This table collects 7 crystals that contain niobium. Their formation energy and mean nearest-neighbour distance were calculated with SevenNet at the SevenNet-0 level. Unlike the other columns, the mean atomic mass is worked out from the formula alone.

| crystal | formation energy (eV/atom) | mean nearest-neighbour distance (Å) | mean atomic mass (u) |
|---|---|---|---|
| HfNbO4 (I4_1/amd) | -2.8751 | 2.1912 | 56 |
| LiTaNbHO6 (R3) | -2.2342 | 1.7645 | 38 |
| Ta3NbCr2C6 (P3) | 0.0263 | 2.0497 | 68 |
| MgNb2Se6 (P4_2/mnm) | -0.6655 | 2.5702 | 76 |
| NbGaO4 (P2/c) | -2.2785 | 1.9444 | 38 |
| Li2TaNbO6 (R3) | -2.6286 | 1.9500 | 38 |
| TaNb5N6 (P-6m2) | -1.0107 | 2.2176 | 61 |

At the upper end of the mean nearest-neighbour distance range is MgNb2Se6, with 2.5702 Å. At the lower end is LiTaNbHO6, with 1.7645 Å. On the whole, mean nearest-neighbour distance and mean atomic mass rise together here: a larger mean nearest-neighbour distance usually comes with a higher mean atomic mass. An example that goes the other way: the mean nearest-neighbour distance of HfNbO4 (2.1912 Å) is larger than that of Ta3NbCr2C6 (2.0497 Å), and still HfNbO4 has a lower mean atomic mass, 56 u compared with 68 u.